We calculated the lattice parameter a and linear thermal expansion coefficient at 300 K of 19 crystals of the CsCl type. The method was LDA. The program was VASP 6.6.1. The results are collected in the table below. The average atomic mass is given for reference. It follows from the formula of each crystal.

```
crystal  a (Å)  linear thermal expansion at 300 K (×10⁻⁶/K)  mean atomic mass (u)
CaPd      3.42                                           17                 73.25
SrHg      3.86                                           21                144.11
CaTl      3.76                                           19                122.23
AlNi      2.84                                           11                 42.84
CaHg      3.66                                           19                120.33
MgPd      3.11                                           14                 65.36
YRh       3.35                                            9                 95.91
AlRh      2.95                                            8                 64.95
VMo       3.02                                            6                 73.45
YAg       3.54                                           12                 98.39
MgRh      3.05                                           11                 63.61
MgHg      3.39                                           24                112.45
BePd      2.78                                           10                 57.72
AlIr      2.98                                            8                109.60
AlRu      2.96                                            8                 64.03
MgAg      3.24                                           19                 66.09
YTl       3.69                                           15                146.64
AlCo      2.80                                            9                 42.96
MgTl      3.57                                           28                114.34
```

The linear thermal expansion coefficient at 300 K is largest for MgTl. Its value is 28 ×10⁻⁶/K. The linear thermal expansion coefficient at 300 K is smallest for VMo. Its value is 6 ×10⁻⁶/K. Now compare the lattice parameter a with the linear thermal expansion coefficient at 300 K. Crystals with a larger lattice parameter a mostly have a larger linear thermal expansion coefficient at 300 K as well. This is a tendency, not a strict rule. Not every crystal follows this trend. Compare VMo with BePd. VMo has the larger lattice parameter a of the two, 3.02 Å against 2.78 Å. Yet its linear thermal expansion coefficient at 300 K is smaller, 6 ×10⁻⁶/K against 10 ×10⁻⁶/K. YRh and MgHg make an instructive pair. The lattice parameter a is 3.35 Å for YRh and 3.39 Å for MgHg. The linear thermal expansion coefficient at 300 K, however, is 9 ×10⁻⁶/K for YRh and 24 ×10⁻⁶/K for MgHg. The table contains 3 crystals that contain mercury. For these, the mean linear thermal expansion coefficient at 300 K comes to 21 ×10⁻⁶/K. For all others it comes to 13 ×10⁻⁶/K.